### Bulk modulus, formation energy, lattice parameter a and transverse speed of sound computed for crystals with the Heusler structure

Values of bulk modulus, formation energy, lattice parameter a and transverse speed of sound for 13 crystals with the Heusler structure follow. They were calculated with PET-OMat-S in UPET.

```
crystal  bulk modulus (GPa)  formation energy (eV/atom)  a (Å)  transverse speed of sound (km/s)
NbRuMo2                 223                       0.101   6.34                              2.85
Hf2TiMo                 117                       0.055   6.72                              1.41
FeCo2Sn                 155                      -0.015   5.99                              2.24
TiAl2Ag                  98                      -0.087   6.40                              2.37
VFeRu2                  207                      -0.094   5.99                              3.18
MnFeRh2                 199                      -0.105   6.06                              2.96
Sc2CuAg                  81                      -0.256   6.70                              2.17
LiIn2Rh                  86                      -0.418   6.53                              1.96
LiIn2Pd                  67                      -0.465   6.62                              1.78
Al2CoRu                 185                      -0.631   5.87                              3.91
LiAl2Ir                 135                      -0.743   6.04                              2.82
Al2RhOs                 213                      -0.760   6.02                              3.39
Al2CoIr                 200                      -0.791   5.89                              2.99
```

Of all entries, Al2CoRu has the highest transverse speed of sound and Hf2TiMo the lowest transverse speed of sound, at 3.91 km/s and 1.41 km/s. In most cases a crystal with a higher transverse speed of sound has a smaller lattice parameter a. Compared with FeCo2Sn, MnFeRh2 has the higher transverse speed of sound (2.96 km/s against 2.24 km/s), yet its lattice parameter a of 6.06 Å is larger than the 5.99 Å of FeCo2Sn. For the 3 crystals that contain ruthenium, the transverse speed of sound averages 3.31 km/s. The remaining crystals average 2.41 km/s.